Using UPET 0.3.1 at the PET-OMAD-S level, we computed the mean nearest-neighbour distance and density of 12 crystals that contain rubidium. The table collects these results. The column with the mean atomic mass comes straight from the formula, not from the calculations.

| crystal | mean nearest-neighbour distance (Å) | density (g/cm³) | mean atomic mass (u) |
|---|---|---|---|
| RbW2O6 (Fd-3m) | 2.07 | 6.6 | 61 |
| RbAg2I3 (Cmcm) | 2.97 | 5.1 | 114 |
| Rb2SnI3Br3 (Fmm2) | 2.98 | 4.4 | 101 |
| CsRb2I3 (P-3m1) | 3.79 | 4.4 | 114 |
| Rb2IBrO6 (R3m) | 2.03 | 4.3 | 47 |
| Rb2SeBr6 (Fm-3m) | 2.82 | 4.2 | 81 |
| RbI (rock salt) | 3.65 | 3.6 | 106 |
| Rb3LiI4 (Pm-3m) | 3.54 | 3.6 | 96 |
| Rb2S (P6_3/mmc) | 3.32 | 3.5 | 68 |
| RbCaF3 (cubic perovskite) | 2.40 | 3.5 | 37 |
| RbNaBr2 (P4/mmm) | 3.25 | 3.2 | 67 |
| RbInH4 (I-4m2) | 1.97 | 3.1 | 34 |

The mean nearest-neighbour distance ranges from 1.97 Å for RbInH4 to 3.79 Å for CsRb2I3. Compare the mean nearest-neighbour distance with the mean atomic mass: where one is larger, the other is usually higher too. Compare Rb3LiI4 with RbAg2I3. Although Rb3LiI4 has the larger mean nearest-neighbour distance of the two (3.54 Å against 2.97 Å), its mean atomic mass of 96 u is lower than the 114 u of RbAg2I3. One more exception: the mean nearest-neighbour distance is larger for Rb2S (3.32 Å) than for Rb2SnI3Br3 (2.98 Å), but the mean atomic mass of Rb2S, 68 u, is lower than the 101 u found for Rb2SnI3Br3.